**Results for films with (001) faces that contain tin: surface energy and mean nearest-neighbour distance**

Below you will find surface energy and mean nearest-neighbour distance of 9 films with (001) faces that contain tin. The numbers come from PET-OMAD-S calculations run in UPET.

```
crystal       crystal structure    film  surface energy (J/m²)  mean nearest-neighbour distance (Å)
PdSn(001)                  Pnma  12.6 Å                  1.012                               2.6584
AuSn2(001)                 Pbca  17.7 Å                  0.620                               2.7196
Cu2AuSn(001)               Cmcm   6.6 Å                  0.924                               2.6449
PtSn4(001)                 Ccce  13.1 Å                  0.774                               2.6977
AgAu2Sn(001)               Cmcm   4.9 Å                  0.604                               2.8880
AuSn4(001)                 Ccce  13.3 Å                  0.573                               2.7835
SnTe2(001)                 Pa-3  11.2 Å                  0.127                               2.8701
PdSn4(001)                 Ccce   9.6 Å                  0.762                               2.6759
Ti3Sn(001)                 Cmcm   4.7 Å                  1.561                               2.7217
```

In most cases a larger mean nearest-neighbour distance goes along with a lower surface energy. Ti3Sn(001) goes against this: its mean nearest-neighbour distance is larger than that of PdSn4(001) (2.7217 Å against 2.6759 Å), yet its surface energy is higher (1.561 J/m² against 0.762 J/m²).